For 14 crystals of space group R3m that contain arsenic, the table gives the Poisson's ratio and elastic constant C11 as obtained from GFN1-xTB calculations carried out with tblite 0.8.0.

```
crystal     Poisson's ratio  C11 (GPa)
B5As2P3              0.1740     352.87
Al4AsP3              0.2806     124.48
Al5As2P3             0.2892     121.64
Ga5As2P3             0.2663     116.87
Al3In2AsP4           0.3231     108.31
Al4Ga3As7            0.3005     106.68
Al3Ga4As7            0.2972     103.37
Al2Ga5As6P           0.2734      99.07
Ga5SbAs3P            0.3066      94.36
AlIn6As2P5           0.3486      93.09
GaIn4As2P3           0.3469      91.60
In5As2P3             0.3567      91.56
In4AsP2N             0.3794      90.80
Ga2In3As4P           0.3698      87.88
```

As a rule, though not always, a crystal with a higher elastic constant C11 has a lower Poisson's ratio. The trend does not hold for Al3In2AsP4 and Al2Ga5As6P. With 108.31 GPa, Al3In2AsP4 has the higher elastic constant C11 (against 99.07 GPa for Al2Ga5As6P), but its Poisson's ratio is higher: 0.3231 against 0.2734. Only one element differs between the members of the series B5As2P3 352.87 GPa, Al5As2P3 121.64 GPa, Ga5As2P3 116.87 GPa, In5As2P3 91.56 GPa, moving down a group, and the elastic constant C11 decreases throughout. The highest elastic constant C11 in the table belongs to B5As2P3 (352.87 GPa), the lowest to Ga2In3As4P (87.88 GPa).